## Calculated minimum direct gaps of crystals of two elements

I calculated the minimum direct gaps of 7 crystals of two elements with LDA (VWN), using FLEUR MaX-R8.1, and collect the results in the table below. The crystal structures were relaxed beforehand with PBEsol. The mean atomic mass column requires no calculation, as it is determined by the formula of each crystal.

| crystal | mean atomic mass (u) | minimum direct gap (eV) |
|---|---|---|
| LiCl (rock salt) | 21 | 6.2 |
| CaCl2 (fluorite) | 37 | 4.5 |
| AlAs (wurtzite) | 51 | 1.7 |
| BeSe (wurtzite) | 44 | 4.0 |
| SiGe (Pmma) | 50 | 0.5 |
| LiF (wurtzite) | 13 | 7.4 |
| SiGe2 (P-3m1) | 58 | 0.5 |

The minimum direct gap and the mean atomic mass broadly run against each other in this table. A larger minimum direct gap usually comes with a lower mean atomic mass. I find a departure from this tendency in AlAs and SiGe. The minimum direct gap is 1.7 eV for AlAs and 0.5 eV for SiGe, so it is larger for AlAs, yet the mean atomic mass of AlAs, 51 u, is higher than the 50 u of SiGe.